# Crystals of space group Pmma that contain oxygen: band gaps on the k-point mesh

Using VASP 6.6.1 with r2SCAN, we calculated the band gaps on the k-point mesh of 6 crystals of space group Pmma that contain oxygen. The results are tabulated here. Prior to these calculations, the geometries were relaxed using PBE+U. Gaps under 0.1 eV are given as zero. The mean atomic mass is not a calculated result but follows from the formula.

| crystal | mean atomic mass (u) | gap on the k-point mesh (eV) |
|---|---|---|
| BaHoFe2O5 | 55 | 0.54 |
| BaDyFe2O5 | 55 | 0.53 |
| MnPdO3 | 42 | 0.10 |
| SrSmNi2O5 | 48 | 0.00 |
| BaNdFe2O5 | 53 | 0.00 |
| V2AgO4 | 39 | 0.00 |

Crystals with a larger band gap on the k-point mesh tend to have a higher mean atomic mass as well. This does not hold for MnPdO3 and BaNdFe2O5: MnPdO3 has the larger band gap on the k-point mesh (0.10 eV against 0.00 eV), but its mean atomic mass is lower (42 u against 53 u). Among the 3 crystals that contain iron, the mean band gap on the k-point mesh is 0.36 eV. For all others it is 0.03 eV.